Below: formation energy, maximum zone-centre phonon frequency without LO shift, lattice parameter a and minimum optical phonon frequency for 11 crystals with the Heusler structure, as calculated with LDA in GPAW 26.7.0.

\begin{tabular}{lrrrr}
\hline
crystal & formation energy (eV/atom) & max. phonon at Γ, no LO shift (cm⁻¹) & a (Å) & min. optical phonon at Γ (cm⁻¹) \\
\hline
Li2AgPd & -0.313 & 439.0 & 5.94 & 125 \\
Ga2CuIr & -0.201 & 193.4 & 5.97 & 99 \\
Li2AlAg & -0.180 & 422.9 & 6.10 & 142 \\
TaGaPt2 & -0.446 & 149.0 & 6.27 & 34 \\
Li2AgSn & -0.342 & 366.5 & 6.32 & 87 \\
Mg2AgAu & -0.487 & 265.6 & 6.44 & 82 \\
HgPd2Sb & -0.258 & 121.4 & 6.51 & 100 \\
Cd2AgAu & -0.163 & 138.7 & 6.54 & 91 \\
HfInAg2 & -0.132 & 142.9 & 6.60 & 115 \\
HfAu2Sn & -0.347 & 113.8 & 6.71 & 86 \\
YAg2Sn & -0.442 & 161.1 & 6.83 & 97 \\
\hline
\end{tabular}

Crystals with a higher formation energy mostly had a higher minimum optical phonon frequency as well. Cd2AgAu and Li2AgPd were one exception. Although Cd2AgAu had the higher formation energy (-0.163 eV/atom, against -0.313 eV/atom for Li2AgPd), its minimum optical phonon frequency of 91 cm⁻¹ was lower than the 125 cm⁻¹ of Li2AgPd. Similar formation energy did not mean similar minimum optical phonon frequency here. For TaGaPt2 and YAg2Sn the formation energy was -0.446 eV/atom and -0.442 eV/atom, while the minimum optical phonon frequency was 34 cm⁻¹ and 97 cm⁻¹. HfInAg2 came out with the highest formation energy (-0.132 eV/atom), while Mg2AgAu had the lowest formation energy (-0.487 eV/atom).